**Results for crystals that contain germanium: band gaps**

I ran r2SCAN calculations in GPAW for 8 crystals that contain germanium, and the table gives the resulting band gaps. The crystal structures had been relaxed with PBEsol before these calculations. For clarity, the mean atomic mass is derived from the formula and is not a calculated result.

```
crystal    structure  band gap (eV)  mean atomic mass (u)
SiGe7           P3m1            0.4                 67.06
MgZnGeO3        P3m1            1.0                 35.05
W4GeC3         P-43m            0.0                105.50
HfZn2GeO6         R3            3.8                 47.79
MnAlGe        P4/nmm            0.0                 51.52
MnCoNiGe       F-43m            0.0                 61.30
SiGeO4          Cmmm            3.8                 27.45
Si3Ge            R3m            0.7                 39.22
```

A mean band gap of 2.9 eV is found for the 3 crystals that contain oxygen, compared with 0.2 eV for the remainder. The band gap and the mean atomic mass broadly move in opposite directions. Crystals with a larger band gap mostly have a lower mean atomic mass. An exception is SiGe7: its band gap (0.4 eV) is larger than that of MnAlGe (0.0 eV), yet its mean atomic mass (67.06 u) is higher than that of MnAlGe (51.52 u).